# Calculated net spin moments per atom of crystals that contain palladium

SIESTA 5.4.2 calculations with PBE gave the net spin moments per atom of the 8 crystals that contain palladium tabulated below. The structures used here are those relaxed with LDA. Mean atomic masses follow from the formulas, not from the calculations.

```
crystal	structure	net moment per atom (μB)	mean atomic mass (u)
Fe4Co3Pd	Im-3m	2.139	63
Fe4Co3Pd	P4/mmm	2.121	63
Fe3CoNiPd	P4mm	1.837	65
Mn2CoPd	Pmmm	1.615	69
Fe3NiPdPt	P3m1	1.613	88
Fe2NiPdPt2	Cm	1.280	111
Co5NiPd2	P3m1	1.163	71
CoPd6Si	P4/mmm	0.000	91
```

Where the net spin moment per atom is larger, the mean atomic mass is mostly lower. Against this, Fe3NiPdPt has a larger net spin moment per atom than Co5NiPd2 (1.613 μB against 1.163 μB) but a higher mean atomic mass (88 u against 71 u). The net spin moment per atom is largest for Fe4Co3Pd (Im-3m) and smallest for CoPd6Si, at 2.139 μB and 0.000 μB.